Computed substitution energy and change in volume per atom of platinum-doped crystals

The values below were calculated, not measured. They cover substitution energy and change in volume per atom for 10 platinum-doped crystals and were obtained with r2SCAN in the unnamed code.

| crystal | crystal structure | defect | substitution energy (eV) | change in volume (%) |
|---|---|---|---|---|
| Cd3Pd | Cu3Au type | Pt-doped, cell of 32 atoms | 0.072 | 0.000 |
| In7Pd3 | Im-3m | Pt-doped, cell of 40 atoms | -0.246 | 0.020 |
| AlPd | P2_13 | Pt-doped, cell of 32 atoms | -0.458 | 0.036 |
| Pd2Si | P-62m | Pt-doped, cell of 27 atoms | -0.187 | 0.220 |
| Ir3Mo | P6_3/mmc | Pt-doped, cell of 24 atoms | 0.376 | 0.302 |
| NiSi2 | fluorite | Pt-doped, cell of 48 atoms | -1.364 | 0.305 |
| Ru | fcc | Pt-doped, cell of 27 atoms | -0.366 | 0.420 |
| Al4NiRu3 | Im-3m | Pt-doped, cell of 32 atoms | -1.080 | 0.909 |
| LaNi2 | cubic Laves | Pt-doped, cell of 24 atoms | -1.548 | 1.601 |
| NiCu2 | fluorite | Pt-doped, cell of 24 atoms | -0.577 | 2.412 |

On the whole, a higher substitution energy went with a smaller change in volume per atom in this table. Pt-doped Ir3Mo and Pt-doped In7Pd3 did not fit the tendency. Pt-doped Ir3Mo had the higher substitution energy, 0.376 eV against -0.246 eV, and still the larger change in volume per atom, 0.302 % against 0.020 %. The 4 crystals that contain nickel had a mean substitution energy of -1.142 eV, the others one of -0.135 eV.

Only neutral defects were considered. Their energies assume exchange of atoms with the pure elements.